# Calculated substitution energy, gap between filled and empty levels, change in volume per atom and distance to the site's neighbours for point defects in crystals that contain germanium

This table records the substitution energy, gap between filled and empty levels, change in volume per atom and distance to the site's neighbours obtained for 7 point defects in crystals that contain germanium. All values were calculated with r2SCAN in the unnamed code.

| crystal | crystal structure | defect | substitution energy (eV) | gap between filled and empty levels (eV) | change in volume (%) | mean distance to neighbours (Å) |
|---|---|---|---|---|---|---|
| GeO2 | Pbcn | Sn-doped, cell of 24 atoms | 0.273 | 2.63 | 3.664 | 2.02 |
| MgCu2GeTe4 | I-42m | Cd-doped, cell of 32 atoms | -0.078 | 0.00 | 2.926 | 2.81 |
| ZnGeO3 | Pnma | Cd-doped, cell of 40 atoms | 0.895 | 2.59 | 1.538 | 2.20 |
| MgGa2GeN4 | I-4 | Sc-doped, cell of 40 atoms | -1.883 | 2.52 | 1.322 | 2.05 |
| Si9Ge5 | R3m | As-doped, cell of 42 atoms | 0.696 | 0.00 | 0.019 | 2.45 |
| CuGe2As3 | Cc | Si-doped, cell of 36 atoms | -0.092 | 0.00 | -0.518 | 2.40 |
| SiGe | R-3m | C-doped, cell of 28 atoms | 1.516 | 0.71 | -4.399 | 2.04 |

As a tendency, the distance to the site's neighbours was smaller for crystals with a larger gap between filled and empty levels. Cd-doped ZnGeO3 was an exception when compared with C-doped SiGe. Its gap between filled and empty levels was larger, 2.59 eV against 0.71 eV, and yet its distance to the site's neighbours was larger, 2.20 Å against 2.04 Å. Only neutral defects were considered, with energies for atoms exchanged with the pure elements.